Table of effective hole mass, effective electron mass and minimum direct gap for crystals of space group Cm

This table contains calculated effective hole mass, effective electron mass and minimum direct gap for 19 crystals of space group Cm. Method: r2SCAN. Program: VASP. The mean atomic mass derives from the composition alone and was not part of the calculations.

```
crystal       hole mass (mₑ)  electron mass (mₑ)  mean atomic mass (u)  minimum direct gap (eV)
AlGaInSb3               0.10                0.05                  96.1                      0.7
AlIn7N8                 0.21                0.06                  58.9                      0.5
AlGaInAs3               0.16                0.07                  72.7                      1.0
ZnCdTe2                 0.26                0.10                 108.2                      1.4
MgZnCd4Te6              0.25                0.11                 108.7                      1.4
Zn3Cd5Se4S4             0.34                0.13                  75.1                      1.2
Cd5SeS4                 0.35                0.14                  76.9                      1.4
Al3Ga3Sb4As2            0.18                0.15                  77.2                      0.8
Zn5HgSe2S4              0.44                0.15                  67.8                      1.4
Ge3Sb2Te3S3             0.16                0.17                  85.5                      0.7
Ga3AsP2                 0.24                0.18                  57.7                      1.5
Mg7Te5SeS               0.72                0.23                  65.7                      2.7
Al4Ga3InN8              0.85                0.25                  34.0                      2.6
B2SbAs                  0.28                0.29                  54.6                      0.8
Mg4IBr7                 1.15                0.31                  65.3                      3.7
ZrSnPb2O6               0.69                0.35                  72.0                      3.1
HfTi3O8                 2.67                0.75                  37.5                      3.0
AlGaSb4N6               1.79                1.06                  55.6                      1.4
TaNbAl2O8               2.78                2.76                  38.0                      4.3
```

The table shows a tendency for the minimum direct gap to be larger in crystals whose effective hole mass is larger. Against the trend, Zn3Cd5Se4S4, although its effective hole mass (0.34 mₑ) is larger than that of Ga3AsP2 (0.24 mₑ), has a minimum direct gap of 1.2 eV, which is smaller than the 1.5 eV of Ga3AsP2. For the 3 entries that contain oxygen, the mean minimum direct gap is 3.5 eV, compared with 1.4 eV for all other entries.